The following table summarises calculated longitudinal speed of sound, maximum zone-centre phonon frequency without LO shift and Poisson's ratio for 6 elemental crystals, obtained with SCC-DFTB in DFTB+.

| crystal | structure | longitudinal speed of sound (km/s) | max. phonon at Γ, no LO shift (cm⁻¹) | Poisson's ratio |
|---|---|---|---|---|
| C | P6_3/mmc | 19.1 | 1422 | 0.1060 |
| Si | Cmcm | 8.4 | 523 | 0.2561 |
| Si | Ia-3 | 8.3 | 468 | 0.2669 |
| Si | P6_3/mmc | 8.9 | 508 | 0.2391 |
| Si | R-3 | 8.4 | 484 | 0.2435 |
| Si | diamond | 8.9 | 505 | 0.2383 |

At 0.2669, the Poisson's ratio of Si (Ia-3) is highest among these crystals, and at 0.1060, that of C is lowest. In these crystals, a higher longitudinal speed of sound generally goes along with a lower Poisson's ratio.